Each row is one of 10 sheets that contain tin. The columns give band gap, electron affinity and ionisation energy. Every value was calculated with PBE, using VASP 6.6.1.

| crystal | band gap (eV) | electron affinity (eV) | ionisation energy (eV) |
|---|---|---|---|
| ZrSn3Se8 | 0.2 | 5.80 | 6.0 |
| HfMoSnS6 | 0.3 | 5.53 | 5.8 |
| HfSn2S6 | 1.0 | 5.62 | 6.6 |
| MgSnI4Br2 | 1.3 | 5.31 | 6.6 |
| HgSnBr6 | 1.9 | 5.20 | 7.1 |
| CdSnI4 | 1.9 | 3.94 | 5.8 |
| ZnSnBr6 | 2.0 | 5.20 | 7.2 |
| CdSnBr6 | 2.0 | 5.21 | 7.2 |
| SnPbI4 | 2.1 | 3.96 | 6.1 |
| V2Sn3O8 | 2.2 | 3.46 | 5.6 |

Sorting by band gap roughly reverses the order by electron affinity. The crystals with a larger band gap mostly show a smaller electron affinity. Not every pair fits. For ZnSnBr6, the band gap is 2.0 eV, larger than the 1.9 eV of CdSnI4. Its electron affinity of 5.20 eV is larger than the 3.94 eV of CdSnI4. Of the crystals listed, 3 contain iodine. On average, their electron affinity is 4.40 eV. For the others it is 5.15 eV.